We report the band gap and net spin moment per atom of 6 crystals that contain sodium. All values were computed with SCAN in VASP 6.6.1. We used structures relaxed previously with PBE.

| crystal | structure | band gap (eV) | net moment per atom (μB) |
|---|---|---|---|
| NaMn2HO5 | Cm | 0.00 | 0.700 |
| NaCoO2 | Pmmn | 0.49 | 0.500 |
| Na2Ti3Cl8 | R-3m | 0.00 | 0.462 |
| NaCrTeS4 | P2/m | 1.00 | 0.429 |
| Na2CuF4 | P2_1/c | 2.11 | 0.143 |
| NaFeO2 | C2/m | 0.94 | 0.000 |

A larger band gap usually goes with a smaller net spin moment per atom in this set. An exception appears for NaCoO2 and Na2Ti3Cl8. Their band gaps are 0.49 eV and 0.00 eV, so the band gap of NaCoO2 is larger. Their net spin moments per atom are 0.500 μB and 0.462 μB, so the net spin moment per atom of NaCoO2 is larger.